### Surface energy, band gap and mean nearest-neighbour distance for a set of films that contain oxygen

The table lists the surface energy, band gap and mean nearest-neighbour distance of 11 films that contain oxygen, calculated with r2SCAN in VASP 6.6.1.

| crystal | crystal structure | film | surface energy (J/m²) | band gap (eV) | mean nearest-neighbour distance (Å) |
|---|---|---|---|---|---|
| Li2O(111) | antifluorite | 7.9 Å | 0.66 | 3.5 | 1.9680 |
| NbO2(100) | C2/m | 6.1 Å | 1.48 | 0.0 | 1.9076 |
| Ag2PdO2(010) | Immm | 4.6 Å | 0.94 | 0.0 | 2.1435 |
| Cu2O(111) | Pn-3m | 9.7 Å | 0.97 | 0.7 | 1.8390 |
| IrWO4(010) | Cmmm | 6.7 Å | 1.23 | 0.0 | 1.9648 |
| Ta2ZnO6(001) | P4_2/mnm | 13.7 Å | 2.16 | 3.1 | 1.9203 |
| Nb2O5(010) | Pmmn | 6.5 Å | 0.81 | 2.3 | 1.8656 |
| In2O3(100) | C2/m | 11.6 Å | 0.96 | 1.2 | 2.0893 |
| SiGeO4(001) | P-42_1m | 16.7 Å | 2.78 | 1.6 | 1.7913 |
| RbO(100) | Immm | 6.2 Å | 0.48 | 1.3 | 2.1517 |
| SnO2(001) | Fd-3m | 6.7 Å | 1.04 | 1.6 | 2.0642 |

In this table, band gap and mean nearest-neighbour distance show no clear relation.